# Bulk modulus, volume per atom and density for a set of crystals that contain lanthanum

Below are the bulk modulus, volume per atom and density of 13 crystals that contain lanthanum. The values come from r2SCAN calculations done in the unnamed plane-wave code, not from measurement.

```
crystal       structure  bulk modulus (GPa)  volume per atom (Å³)  density (g/cm³)
KLaTi2O6          Fm-3m              196.70                 11.88              5.2
La2MnNiO6           R-3              182.44                 11.54              7.0
KLaHf2O6          Fm-3m              180.25                 13.88              7.5
LaRh2       cubic Laves              146.13                 18.66             10.2
LaAg3B2          P6/mmm              116.06                 16.05              8.3
LaGa3Rh            I4mm               92.50                 19.75              7.6
LaAuSb2          P4/nmm               71.12                 26.48              9.1
La3InN            Pm-3m               69.46                 27.15              6.7
LaRuC            P4/nmm               64.53                 19.71              7.1
La2SnPbO2          P4mm               63.11                 23.88              7.4
La4BiSb3          Pm-3m               53.86                 35.72              6.6
LaMg7            P4/mmm               37.77                 25.05              2.6
Ca3La3CdPb         R-3m               30.89                 32.99              5.4
```

As a rule, the bulk modulus tends to be lower where the volume per atom is larger. An example that does not fit is LaAuSb2, whose volume per atom (26.48 Å³) is larger than that of LaRuC (19.71 Å³), although its bulk modulus (71.12 GPa) is higher than that of LaRuC (64.53 GPa). The mean volume per atom is 15.29 Å³ among the 4 crystals that contain oxygen and 24.62 Å³ among all others. The volume per atom ranges from 11.54 Å³ for La2MnNiO6 to 35.72 Å³ for La4BiSb3.